# Calculated lattice parameter a, entropy at 298 K, elastic constant C11 and density of crystals of the Cu3Au type

Listed here are the lattice parameter a, entropy at 298 K, elastic constant C11 and density of 7 crystals of the Cu3Au type, each value calculated with PET-OMAD-S in UPET.

\begin{tabular}{lrrrr}
\hline
crystal & a (Å) & entropy at 298 K (J/(K·mol of atoms)) & C11 (GPa) & density (g/cm³) \\
\hline
LiGa3 & 3.9885 & 38.43 & 93 & 5.66 \\
TaIr3 & 3.8823 & 34.50 & 528 & 21.50 \\
VIr3 & 3.7936 & 32.84 & 529 & 19.09 \\
NbIr3 & 3.8836 & 33.84 & 494 & 18.98 \\
AgMo3 & 3.9465 & 33.25 & 283 & 10.69 \\
LaIn3 & 4.7013 & 47.99 & 89 & 7.72 \\
YIn3 & 4.5630 & 44.44 & 93 & 7.57 \\
\hline
\end{tabular}

No crystal here has an elastic constant C11 above that of VIr3 (529 GPa) or below that of LaIn3 (89 GPa). Where the elastic constant C11 is higher, the lattice parameter a tends to be smaller. The elastic constant C11 shows no steady trend as the changing element moves down its group (VIr3 529 GPa, NbIr3 494 GPa, TaIr3 528 GPa).